The following table holds calculated values of the volume per atom and formation energy for 16 crystals that contain arsenic. The calculations were done with r2SCAN in VASP 6.6.1. The mean atomic mass is not a result of the calculations but follows directly from the formula.

\begin{tabular}{lrrr}
\hline
crystal & volume per atom (Å³) & formation energy (eV/atom) & mean atomic mass (u) \\
\hline
ZnPbSbAs (I2\_12\_12\_1) & 29.75 & -0.059 & 117 \\
In3SbAs2 (P2/m) & 24.84 & -0.095 & 103 \\
GaIn4As5 (R3m) & 27.37 & -0.385 & 90 \\
Al2In5Sb2As5 (R3m) & 28.69 & -0.359 & 89 \\
GaIn3As3N (Pmm2) & 23.33 & -0.175 & 82 \\
Ga2InSbAsP (Pmn2\_1) & 25.50 & -0.319 & 80 \\
Al2In2SbAs3 (Pmm2) & 27.03 & -0.413 & 79 \\
Nb4As3P (C2) & 17.15 & -0.868 & 78 \\
SrCu2As2 (I4/mmm) & 19.01 & -0.608 & 73 \\
Os2As2O7 (Fd-3m) & 11.21 & -0.857 & 58 \\
Al2GaAs3 (P-3m1) & 18.46 & -0.189 & 58 \\
SrMg2As2 (P-3m1) & 25.00 & -1.166 & 57 \\
V6SiAs (Pm-3) & 12.96 & -0.523 & 51 \\
GaAsS4 (I-4) & 24.14 & -0.363 & 45 \\
Mg2ZnAs2P4 (P-42m) & 21.66 & -0.071 & 43 \\
Al4SbAsN2 (P-42m) & 16.58 & -0.572 & 42 \\
\hline
\end{tabular}

The largest volume per atom in the table is found for ZnPbSbAs (29.75 Å³), and the smallest for Os2As2O7 (11.21 Å³). Where the mean atomic mass is higher, the volume per atom is mostly larger too.

An exception is seen with Nb4As3P and GaAsS4: Nb4As3P has the higher mean atomic mass (78 u against 45 u), yet its volume per atom (17.15 Å³) is smaller than that of GaAsS4 (24.14 Å³). The tendency is also broken by Os2As2O7 and Mg2ZnAs2P4. Although a higher mean atomic mass is found for Os2As2O7 (58 u, compared with 43 u for Mg2ZnAs2P4), its volume per atom, 11.21 Å³, is smaller than the 21.66 Å³ of Mg2ZnAs2P4.